The density of states near the Fermi level and mean nearest-neighbour distance shown here were obtained from PBEsol calculations in VASP for 10 films that contain boron.

```json
[
  {"crystal": "CoNiB(010)", "crystal structure": "Ima2", "film": "4.9 Å", "DOS within 0.2 eV of the Fermi level (states/eV per atom)": 1.040, "mean nearest-neighbour distance (Å)": 1.9716},
  {"crystal": "WMoB2(100)", "crystal structure": "I-4m2", "film": "6.2 Å", "DOS within 0.2 eV of the Fermi level (states/eV per atom)": 0.606, "mean nearest-neighbour distance (Å)": 2.0417},
  {"crystal": "CoW2B2(100)", "crystal structure": "Immm", "film": "6.3 Å", "DOS within 0.2 eV of the Fermi level (states/eV per atom)": 0.553, "mean nearest-neighbour distance (Å)": 2.0234},
  {"crystal": "FeNiB2(010)", "crystal structure": "Amm2", "film": "5.7 Å", "DOS within 0.2 eV of the Fermi level (states/eV per atom)": 0.532, "mean nearest-neighbour distance (Å)": 1.9055},
  {"crystal": "YB2(11-20)", "crystal structure": "P6/mmm", "film": "11.5 Å", "DOS within 0.2 eV of the Fermi level (states/eV per atom)": 0.376, "mean nearest-neighbour distance (Å)": 2.0600},
  {"crystal": "MgBC(11-20)", "crystal structure": "P-6m2", "film": "8.5 Å", "DOS within 0.2 eV of the Fermi level (states/eV per atom)": 0.254, "mean nearest-neighbour distance (Å)": 1.8625},
  {"crystal": "RhB(10-10)", "crystal structure": "NiAs type", "film": "8.7 Å", "DOS within 0.2 eV of the Fermi level (states/eV per atom)": 0.239, "mean nearest-neighbour distance (Å)": 2.0808},
  {"crystal": "WB2(10-10)", "crystal structure": "P6_3/mmc", "film": "10.1 Å", "DOS within 0.2 eV of the Fermi level (states/eV per atom)": 0.224, "mean nearest-neighbour distance (Å)": 1.9012},
  {"crystal": "TaB2(11-20)", "crystal structure": "P6/mmm", "film": "6.2 Å", "DOS within 0.2 eV of the Fermi level (states/eV per atom)": 0.213, "mean nearest-neighbour distance (Å)": 1.9750},
  {"crystal": "Al2BSbAs2(010)", "crystal structure": "–", "film": "11 Å, Sb at the surface", "DOS within 0.2 eV of the Fermi level (states/eV per atom)": 0.189, "mean nearest-neighbour distance (Å)": 2.2563}
]
```

Al2BSbAs2(010) came out with the largest mean nearest-neighbour distance, 2.2563 Å, and MgBC(11-20) with the smallest mean nearest-neighbour distance, 1.8625 Å. No clear relation between density of states near the Fermi level and mean nearest-neighbour distance could be seen in this table.